**Table of mean nearest-neighbour distance, density and effective hole mass for crystals of space group Pmm2**

We calculated the mean nearest-neighbour distance, density and effective hole mass of 16 crystals of space group Pmm2 with PBE in VASP, and the table summarizes the results.

| crystal | mean nearest-neighbour distance (Å) | density (g/cm³) | hole mass (mₑ) |
|---|---|---|---|
| Hf3TiO8 | 2.00 | 8.920 | 1.701 |
| NbAlPb2O6 | 2.05 | 8.281 | 0.527 |
| NbFePb2O6 | 1.99 | 7.444 | 3.237 |
| SrZrTiPbO6 | 2.07 | 6.333 | 0.586 |
| Sr2TaBiO6 | 2.11 | 6.286 | 1.176 |
| Sc2AlGaIn2N6 | 2.16 | 6.118 | 0.542 |
| ZnCdTe2 | 2.75 | 5.486 | 0.154 |
| MgCd2SnO4 | 2.09 | 5.435 | 2.676 |
| YSc3Ga2N6 | 2.21 | 5.330 | 0.446 |
| ZnCd2TeSeS | 2.58 | 5.160 | 0.166 |
| MgZn3Te4 | 2.69 | 4.933 | 0.228 |
| Al2GaInSb4 | 2.71 | 4.766 | 0.060 |
| GaAlN2 | 1.92 | 4.623 | 0.752 |
| ZrHfTiSiO8 | 1.85 | 3.668 | 2.234 |
| CsYSO | 2.50 | 3.653 | 0.933 |
| Al3Ga3P5N | 2.30 | 3.317 | 0.294 |

The effective hole mass ranges from 0.060 mₑ for Al2GaInSb4 to 3.237 mₑ for NbFePb2O6. Crystals with a larger mean nearest-neighbour distance mostly have a smaller effective hole mass, though this is a tendency and not a strict rule.

Compare MgCd2SnO4 with GaAlN2. Although MgCd2SnO4 has the larger mean nearest-neighbour distance (2.09 Å versus 1.92 Å), its effective hole mass of 2.676 mₑ is larger than the 0.752 mₑ of GaAlN2. The 8 crystals that contain oxygen have a mean effective hole mass of 1.634 mₑ, compared with 0.330 mₑ for the others. Although the mean nearest-neighbour distance of SrZrTiPbO6 (2.07 Å) is close to that of MgCd2SnO4 (2.09 Å), their effective hole masses differ clearly, at 0.586 mₑ and 2.676 mₑ.

One should expect slightly too large volumes from PBE, and therefore slightly too low densities.